**Gap between filled and empty levels and maximum shift of a host atom of point defects in crystals that contain oxygen**

For 14 point defects in crystals that contain oxygen, the gap between filled and empty levels and maximum shift of a host atom were calculated with PBEsol using the unnamed code, and the results are given below.

```
crystal	crystal structure	defect	gap between filled and empty levels (eV)	max. shift of a host atom (Å)
ZnSiO3	Cm	Si-on-Zn antisite (site 2 of 2), cell of 30 atoms	2.1	1.09
SrZrTeO6	P312	Zr interstitial, cell of 28 atoms	2.1	0.46
SrCaTi2O6	I-42m	Sr-on-Ca antisite, cell of 40 atoms	2.2	0.10
Cu3AgO2	R-3m	Ag-on-Cu antisite, cell of 24 atoms	0.7	0.23
ScZnAlO4	R3m	O vacancy (next to 1 Al and 3 Sc), −3% biaxial strain in the (0001) plane, cell of 27 atoms	0.7	0.05
Li6PBrO5	F-43m	O vacancy (4-fold site), cell of 51 atoms	4.5	0.15
LaGaO3	Imma	Ga-on-La antisite, cell of 30 atoms	2.5	0.58
LuGaO3	C2/m	Lu vacancy, cell of 29 atoms	0.0	0.64
Ba2ScTaO6	P4/mmm	Ba vacancy, cell of 29 atoms	0.0	0.12
Li5TaO5	C2/m	Ta interstitial, cell of 34 atoms	0.0	2.67
AlGaO3	C2/m	Al-on-Ga antisite, cell of 30 atoms	3.4	0.07
SrTi2PbO6	Pmm2	O vacancy (site 1 of 4), cell of 39 atoms	0.0	0.23
AlPO4	I-4	O vacancy, −1% biaxial strain in the (001) plane, cell of 47 atoms	5.3	0.70
ThTi2O6	C2/c	Th interstitial, cell of 37 atoms	0.2	0.49
```

Of all entries, the Ta interstitial in Li5TaO5 has the largest maximum shift of a host atom (2.67 Å) and the O vacancy in ScZnAlO4 the smallest (0.05 Å). Here the maximum shift of a host atom shows no consistent relation to the gap between filled and empty levels.